On the density, mean nearest-neighbour distance and formation energy of crystals of four elements

For 12 crystals of four elements, the density, mean nearest-neighbour distance and formation energy were calculated in CP2K with PBE+D4, and the table collects the results. The mean atomic mass needed no calculation beyond the formula.

| crystal | structure | density (g/cm³) | mean atomic mass (u) | mean nearest-neighbour distance (Å) | formation energy (eV/atom) |
|---|---|---|---|---|---|
| Rb2CaH2Cl2 | P4/mmm | 2.25 | 40.6 | 2.7033 | −1.3396 |
| Li3PSe2S2 | Fmm2 | 2.76 | 34.2 | 2.2501 | −0.8642 |
| Rb3K3Ag2O2 | Pmmm | 3.11 | 62.1 | 2.9436 | −0.4844 |
| CaCuSO | Pmmm | 3.84 | 37.9 | 2.2512 | −1.2348 |
| Al3Ga3AsN5 | Cm | 4.77 | 36.3 | 1.9515 | −0.7519 |
| AlGa2In3Sb6 | P31m | 5.35 | 103.5 | 2.7147 | −0.0344 |
| Al3Ga4Sb3N4 | Cm | 5.58 | 55.8 | 2.1002 | −0.3330 |
| Cu2AuAsS4 | P-42m | 5.60 | 65.9 | 2.3060 | −0.1514 |
| Cu2BiSbS4 | P2_1/m | 5.75 | 73.3 | 2.3539 | −0.3506 |
| RbKBi2O4 | C2 | 6.13 | 75.8 | 2.3160 | −1.3426 |
| Ga3Tl3TeSe5 | Cm | 6.53 | 112.1 | 2.5383 | −0.3337 |
| AgBiTeO | P4/nmm | 9.04 | 115.1 | 2.6462 | −0.6254 |

At the top of the range in density stood AgBiTeO with 9.04 g/cm³, and at the bottom Rb2CaH2Cl2 with 2.25 g/cm³. As a tendency, crystals with a higher mean atomic mass also showed a higher density. A counterexample was Rb2CaH2Cl2 compared with Al3Ga3AsN5. Its mean atomic mass of 40.6 u exceeded the 36.3 u of Al3Ga3AsN5, but its density of 2.25 g/cm³ was lower than the 4.77 g/cm³ of Al3Ga3AsN5. The lower density of Rb2CaH2Cl2 came from the room its atoms occupied: 29.9 Å³ per atom, compared with 12.6 Å³ for Al3Ga3AsN5. This outweighed their greater mass.